## Crystals that contain tungsten compared by elastic constant C12, density and elastic constant C11

The values in the following table, the elastic constant C12, density and elastic constant C11 of 16 crystals that contain tungsten, were obtained from PBEsol calculations in the unnamed code.

```json
[
  {"crystal": "Rb3W2Cl9 (P6_3/mmc)", "C12 (GPa)": 9, "density (g/cm³)": 4.17, "C11 (GPa)": 24},
  {"crystal": "Li2WSnO6 (P4/m)", "C12 (GPa)": 113, "density (g/cm³)": 6.09, "C11 (GPa)": 227},
  {"crystal": "V3Al2WC2 (P3m1)", "C12 (GPa)": 78, "density (g/cm³)": 7.14, "C11 (GPa)": 366},
  {"crystal": "ZrTi2WGe4 (I-4m2)", "C12 (GPa)": 48, "density (g/cm³)": 7.89, "C11 (GPa)": 318},
  {"crystal": "V3Ga2WC2 (P3m1)", "C12 (GPa)": 89, "density (g/cm³)": 8.68, "C11 (GPa)": 357},
  {"crystal": "TiAlW (P-6m2)", "C12 (GPa)": 117, "density (g/cm³)": 9.22, "C11 (GPa)": 341},
  {"crystal": "Zr2WN3 (P-3m1)", "C12 (GPa)": 193, "density (g/cm³)": 10.19, "C11 (GPa)": 455},
  {"crystal": "W2Si3Ge (P4mm)", "C12 (GPa)": 126, "density (g/cm³)": 10.56, "C11 (GPa)": 417},
  {"crystal": "Ti2Ru3W (P4/mmm)", "C12 (GPa)": 147, "density (g/cm³)": 11.32, "C11 (GPa)": 450},
  {"crystal": "NbCo6W (P-6m2)", "C12 (GPa)": 200, "density (g/cm³)": 11.56, "C11 (GPa)": 492},
  {"crystal": "HfNbWC3 (P3m1)", "C12 (GPa)": 155, "density (g/cm³)": 12.28, "C11 (GPa)": 573},
  {"crystal": "HfWSi (I4mm)", "C12 (GPa)": 139, "density (g/cm³)": 13.17, "C11 (GPa)": 305},
  {"crystal": "Ru2WMo (P4/mmm)", "C12 (GPa)": 140, "density (g/cm³)": 13.85, "C11 (GPa)": 541},
  {"crystal": "IrWGe2 (Heusler)", "C12 (GPa)": 155, "density (g/cm³)": 14.98, "C11 (GPa)": 385},
  {"crystal": "TaCuW2 (P4mm)", "C12 (GPa)": 204, "density (g/cm³)": 16.78, "C11 (GPa)": 385},
  {"crystal": "Pt3Ru3W2 (P-6m2)", "C12 (GPa)": 240, "density (g/cm³)": 18.14, "C11 (GPa)": 526}
]
```

The density ranges from 4.17 g/cm³ for Rb3W2Cl9 up to 18.14 g/cm³ for Pt3Ru3W2. Crystals with a higher elastic constant C12 tend to have a higher density as well. Zr2WN3 and HfWSi provide a counterexample. The elastic constant C12 of Zr2WN3 is higher (193 GPa against 139 GPa), but the density of Zr2WN3 is lower (10.19 g/cm³ against 13.17 g/cm³). The 3 crystals that contain ruthenium have a mean density of 14.44 g/cm³, against 10.21 g/cm³ for the others.